Here are 6 films with (110) faces with their electron affinity, ionisation energy and minimum direct gap, calculated with BLYP using VASP. Before these calculations, I relaxed the structures with PBE.

| crystal | crystal structure | film | electron affinity (eV) | ionisation energy (eV) | minimum direct gap (eV) |
|---|---|---|---|---|---|
| In2Ge2O7(110) | C2/m | 15.9 Å | 5.80 | 7.256 | 1.63 |
| HfPtSe2S2(110) | Imm2 | 5.3 Å | 5.05 | 5.307 | 0.31 |
| AlAs(110) | zinc blende | 12.2 Å | 3.90 | 5.118 | 1.78 |
| InSb(110) | zinc blende | 11.7 Å | 3.87 | 4.297 | 0.43 |
| YScN2(110) | P4/mmm | 21.3 Å | 2.87 | 3.019 | 0.15 |
| ScBN2(110) | C2/m | 7.8 Å | 2.26 | 4.144 | 1.88 |

In2Ge2O7(110) has the largest electron affinity in the table, at 5.80 eV, and ScBN2(110) the smallest, at 2.26 eV. Crystals with a larger electron affinity mostly have a higher ionisation energy as well, though not in every case. Against this, YScN2(110) has a larger electron affinity than ScBN2(110) (2.87 eV against 2.26 eV), while its ionisation energy is lower: 3.019 eV against 4.144 eV.